For 10 crystals of space group I-4m2 that contain carbon, the lattice parameter a, minimum optical phonon frequency, elastic constant C12 and elastic constant C44 were calculated with PBEsol in VASP. The results are given in the following table.

| crystal | a (Å) | min. optical phonon at Γ (cm⁻¹) | C12 (GPa) | C44 (GPa) |
|---|---|---|---|---|
| WMoC | 4.2726 | 131.90 | 113.55 | 161 |
| VWC | 4.1688 | 125.05 | 132.16 | 128 |
| Ge5C | 3.7390 | 65.72 | 49.69 | 68 |
| Si5C | 3.5691 | 118.70 | 63.44 | 86 |
| Si2PbC3 | 3.2675 | 141.41 | 36.76 | 141 |
| Si2SnC3 | 3.2298 | 182.20 | 34.28 | 172 |
| Si4SnC5 | 3.1730 | 139.58 | 29.43 | 193 |
| TaSi2C3 | 3.1670 | 145.14 | 77.01 | 79 |
| TiSi2C3 | 3.1449 | 209.76 | 49.75 | 66 |
| Si2GeC3 | 3.1321 | 234.45 | 24.52 | 223 |

The minimum optical phonon frequency ranges from 65.72 cm⁻¹ for Ge5C to 234.45 cm⁻¹ for Si2GeC3. A tendency is apparent: where the lattice parameter a is larger, the minimum optical phonon frequency is usually lower. This does not hold for WMoC and Ge5C. The lattice parameter a is 4.2726 Å for WMoC and 3.7390 Å for Ge5C, whereas the minimum optical phonon frequency is 131.90 cm⁻¹ for WMoC and 65.72 cm⁻¹ for Ge5C, so that the minimum optical phonon frequency of WMoC is higher. The lattice parameter a is nearly the same for Si4SnC5 and TiSi2C3 (3.1730 Å and 3.1449 Å), but their minimum optical phonon frequencies differ clearly, at 139.58 cm⁻¹ and 209.76 cm⁻¹. For the 7 crystals in the table that contain silicon, the mean minimum optical phonon frequency amounts to 167.32 cm⁻¹. The remaining crystals average 107.56 cm⁻¹.